The following table holds calculated lattice parameter a and density for 17 crystals with the rock-salt structure. The calculations used LDA and were run in the unnamed plane-wave code.

| crystal | a (Å) | density (g/cm³) |
|---|---|---|
| TaN | 4.35 | 15.8 |
| TaC | 4.41 | 14.9 |
| PbSe | 6.04 | 8.6 |
| AgI | 5.90 | 7.6 |
| InAs | 5.60 | 7.2 |
| AgBr | 5.58 | 7.2 |
| LaTe | 6.35 | 6.9 |
| BaO | 5.43 | 6.3 |
| YSb | 6.06 | 6.3 |
| ZrS | 5.13 | 6.1 |
| SrO | 5.06 | 5.3 |
| TiH | 4.10 | 4.7 |
| CsBr | 7.03 | 4.1 |
| ScS | 5.10 | 3.9 |
| MgO | 4.16 | 3.7 |
| KBr | 6.38 | 3.0 |
| NaCl | 5.46 | 2.4 |

The table shows no clear relation between lattice parameter a and density.